The table lists density of states near the Fermi level, volume per atom, density and Fermi velocity for 12 crystals of space group P4mm, all calculated with PBE in VASP.

```
crystal	DOS within 0.2 eV of the Fermi level (states/eV per atom)	volume per atom (Å³)	density (g/cm³)	mean Fermi velocity (×10⁵ m/s)
Al2CuPt	0.255	14.6	8.9	8.47
AlNi2Sb	0.418	15.0	7.4	5.01
NbGaRhRu	0.709	15.0	10.2	3.73
TaNi2Si	0.741	12.9	10.5	3.54
ZrMnInAu	0.772	19.2	9.9	3.38
CoNiSb2	0.826	17.3	8.7	3.10
TiAlCuRh	0.780	14.2	7.1	3.07
TaAlCoRu	0.567	14.1	10.9	2.85
MnCoPtRu	1.098	13.4	12.7	2.69
CoNi2Cu	1.100	11.1	8.9	2.59
TiVMnCo	0.859	12.5	7.1	2.25
TiCo2Pd	1.153	13.3	8.5	2.09
```

- In Fermi velocity, the table spanned 2.09 ×10⁵ m/s (TiCo2Pd) to 8.47 ×10⁵ m/s (Al2CuPt).
- A tendency showed between density of states near the Fermi level and Fermi velocity: as one rose, the other mostly fell.
- ZrMnInAu and TaAlCoRu did not fit the tendency. ZrMnInAu had the higher density of states near the Fermi level, 0.772 states/eV per atom against 0.567 states/eV per atom, and still the higher Fermi velocity, 3.38 ×10⁵ m/s against 2.85 ×10⁵ m/s.
- Crystals that contain cobalt, 6 in all, averaged 2.59 ×10⁵ m/s in Fermi velocity, against 4.53 ×10⁵ m/s for the remaining ones.

Whether every crystal listed here can actually be made was not established by these calculations. Some are known only as calculated structures.